# Effective hole mass, band gap and effective electron mass in a set of crystals that contain lanthanum

Using SIESTA with revPBE, we calculated the effective hole mass, band gap and effective electron mass for 6 crystals that contain lanthanum. The table shows what came out. We took the crystal structures as relaxed beforehand with PBEsol. The mean atomic mass in the table is not a result of the calculations. It follows directly from the formula.

| crystal | hole mass (mₑ) | band gap (eV) | mean atomic mass (u) | electron mass (mₑ) |
|---|---|---|---|---|
| La8Te3Se3N4 (Pm) | 0.837 | 0.743 | 99.3 | 0.7 |
| LaYAl2O6 (P4/mmm) | 0.828 | 3.220 | 37.8 | 0.5 |
| KLaZnH6 (P3m1) | 0.518 | 1.740 | 27.7 | 0.6 |
| La8Se3S3N4 (Pm) | 1.044 | 1.052 | 83.4 | 0.9 |
| LaYSc2O6 (P4/mmm) | 0.721 | 2.629 | 41.4 | 0.6 |
| LaYGa2O6 (P4/mmm) | 0.859 | 3.110 | 46.3 | 0.5 |

On the whole, the band gap goes down as the effective electron mass goes up: where the effective electron mass is larger, the band gap tends to be smaller. The tendency does not hold everywhere. Compare La8Se3S3N4 and La8Te3Se3N4: the effective electron mass is 0.9 mₑ for La8Se3S3N4 and 0.7 mₑ for La8Te3Se3N4, while the band gap is 1.052 eV for La8Se3S3N4 and 0.743 eV for La8Te3Se3N4, so the band gap of La8Se3S3N4 is larger. The mean band gap is 2.986 eV for the 3 crystals that contain oxygen and 1.178 eV for those that do not.